Calculations with VASP at the PBE+U level have now been completed for 10 crystals that contain magnesium, and the table gives their maximum atomic spin moment and volume per atom. The mean atomic mass is not a calculated result but follows from the formula.

| crystal | max. spin moment of an atom (μB) | volume per atom (Å³) | mean atomic mass (u) |
|---|---|---|---|
| MgCrCu2F7 (Imma) | 2.97 | 13.1 | 31 |
| Mg3Cr8NiO16 (Cm) | 2.93 | 10.8 | 29 |
| MgVMnO4 (Cmcm) | 4.53 | 12.1 | 28 |
| Mg2V2NiO8 (Cmce) | 1.78 | 11.4 | 26 |
| KMgFeF6 (Imma) | 4.43 | 15.6 | 26 |
| LiMgCr3O7 (P2_1/m) | 2.87 | 10.9 | 25 |
| Mg2NiF6 (P4_2/mnm) | 1.85 | 11.3 | 25 |
| Na2MgV2O7 (P-42_1m) | 0.00 | 15.4 | 24 |
| Li2MgV3O8 (P31c) | 1.03 | 10.5 | 23 |
| Mg3CrB2O8 (Pc) | 2.23 | 9.8 | 20 |

Crystals with a larger maximum atomic spin moment mostly have a higher mean atomic mass as well, though not in every case. The trend does not hold for MgVMnO4 and MgCrCu2F7. Although MgVMnO4 has the larger maximum atomic spin moment (4.53 μB against 2.97 μB), its mean atomic mass is lower: 28 u against 31 u. The largest maximum atomic spin moment in the table belongs to MgVMnO4, at 4.53 μB, and the smallest to Na2MgV2O7, at 0.00 μB.